Computed elastic constant C11, formation energy and elastic constant C13 of selected crystals of space group P3m1

We calculated the elastic constant C11, formation energy and elastic constant C13 of 15 crystals of space group P3m1 with MACE-MPA-0, using MACE. The results are collected in the table.

```
crystal,C11 (GPa),formation energy (eV/atom),C13 (GPa)
ZrTaNb2N4,573,-1.25,210.47
AlGa5Sb3As3,90,-0.24,28.77
TiVMoN3,425,-0.99,202.19
BaInAuAs2,85,-0.59,25.80
AlIn3P3N,131,-0.18,44.85
TaVMo,301,-0.05,213.42
MgHgSe2,63,-0.73,27.87
TiNb4CN4,545,-0.95,198.46
CoIrRu2,603,0.04,170.69
GdLuO3,251,-3.66,101.54
In4Ni3Cu3Ag2,133,0.03,66.50
Al2CoAg,160,-0.02,75.17
GePb2C,71,0.94,38.88
InCoAgPd3,195,-0.11,79.62
ZnCdHgTe3,60,-0.37,22.50
```

The formation energy ranges from -3.66 eV/atom for GdLuO3 to 0.94 eV/atom for GePb2C. For this set of crystals, the elastic constant C11 and the formation energy appear to vary independently of each other.